In the following table, 15 point defects in crystals that contain phosphorus are compared by their change in volume per atom and density of states near the Fermi level, each value calculated with PBEsol in VASP.

```
crystal	crystal structure	defect	change in volume (%)	DOS within 0.4 eV of the Fermi level (states/eV per atom)
B4AsPN2	P1	25% C	1.2	0.1
Ga2SbP	P3m1	Sn-doped, cell of 36 atoms	-0.3	0.1
InBAsP	P3m1	Ge-doped, cell of 36 atoms	-0.7	0.1
In3AsPN	P3m1	11.1% O	1.4	0.1
GaInSbP	P3m1	25% Si	-0.9	0.2
Ga2In2Sb3P	R3m	25% Pb	5.3	0.2
TiPO4	Cmcm	25% Ge	2.5	0.2
B7PN6	I-4m2	14.3% Ge	12.5	0.2
Ca2Cu6P5	I4/mmm	20% Te	11.4	0.3
TaNbP2	P-6m2	Ti-doped, cell of 36 atoms	-0.1	0.3
MgCuPI	Pmm2	25% Te	4.2	0.3
WP	WC type	25% S	-0.1	0.4
In2Pd3PCl	R3m	N-doped, cell of 28 atoms	-1.4	0.4
ZrRuP	Pnma	12.5% As	1.0	0.6
LaCo2P2	I4/mmm	10% Ni	0.2	0.8
```

With 12.5 %, B7PN6 with 14.3% Ge shows the largest change in volume per atom of the set, whereas N-doped In2Pd3PCl, at -1.4 %, shows the smallest change in volume per atom. Here, change in volume per atom and density of states near the Fermi level vary without any clear connection between them.